Table of shear modulus and band gap, crystals of space group P4/mmm that contain chlorine

For 7 crystals of space group P4/mmm that contain chlorine I calculated shear modulus and band gap with r2SCAN. The runs were done in the unnamed code, and the results are in the table.

| crystal | shear modulus (GPa) | band gap (eV) |
|---|---|---|
| K2ICl | 8 | 4.9 |
| Tl2ICl | 6 | 2.1 |
| In2ICl | 5 | 1.0 |
| LaSc2S4Cl | 18 | 1.0 |
| MgZr2As3Cl | 49 | 0.0 |
| BaSrPCl | 24 | 0.0 |
| BaSrAsCl | 23 | 0.0 |

Shear modulus ranges from 5 GPa for In2ICl to 49 GPa for MgZr2As3Cl. There is an inverse tendency between band gap and shear modulus. Where the band gap is larger, the shear modulus is mostly lower. The tendency breaks for K2ICl and In2ICl. Although the band gap of K2ICl (4.9 eV) is larger than that of In2ICl (1.0 eV), the shear modulus of K2ICl (8 GPa) is higher than that of In2ICl (5 GPa). For the 3 entries that contain iodine, the average shear modulus comes to 6 GPa, and for the remainder to 28 GPa.